Computed effective hole mass and minimum optical phonon frequency for a set of crystals that contain carbon

The table below lists the effective hole mass and minimum optical phonon frequency of 6 crystals that contain carbon, calculated with r2SCAN+D3(BJ)-ATM in the unnamed code.

| crystal | structure | hole mass (mₑ) | min. optical phonon at Γ (cm⁻¹) |
|---|---|---|---|
| Te2H16C11 | P-1 | 1.15 | 21.0 |
| TiSiC2 | R3m | 1.36 | 179.5 |
| H16Se2C11 | P-1 | 1.65 | 34.3 |
| ZnCdC2O6 | R-3 | 1.72 | 122.8 |
| C5Br4 | P2_1/c | 1.82 | 16.6 |
| CaZnC2O6 | R-3 | 2.26 | 130.3 |

The minimum optical phonon frequency ranges from 16.6 cm⁻¹ for C5Br4 to 179.5 cm⁻¹ for TiSiC2. No clear relation between effective hole mass and minimum optical phonon frequency is apparent in this table.